Calculated electron affinity and ionisation energy are given for 19 single layers, using SCAN as implemented in GPAW. Before the present calculations, each structure was relaxed with PBE.

```
crystal	electron affinity (eV)	ionisation energy (eV)
NbMoS4	6.0	6.1
Hf2TiSe3S3	5.3	5.9
ZrS2	5.3	6.8
InS	4.7	6.6
SnPbCl4	4.4	7.1
SnPbBr4	4.3	6.9
SnPS3	4.2	6.0
MnBiSbTe4	4.2	4.8
PbPS3	4.1	6.4
InTe	4.1	5.6
SiPS3	4.0	5.7
GeSnI4	4.0	6.1
CdSnI4	3.9	6.1
MoTe2	3.8	5.0
GaS	3.8	6.6
Ge4Te3S	3.5	4.5
GeTe	3.5	4.4
Ge4TeS3	3.3	4.6
Pb2SO	2.9	4.4
```

Where the electron affinity is larger, the ionisation energy is usually higher too. This does not hold for MnBiSbTe4 and GaS: MnBiSbTe4 has the larger electron affinity (4.2 eV against 3.8 eV), but its ionisation energy is lower (4.8 eV against 6.6 eV). On average, ionisation energy is 4.8 eV for the 6 crystals that contain tellurium and 6.2 eV for the rest.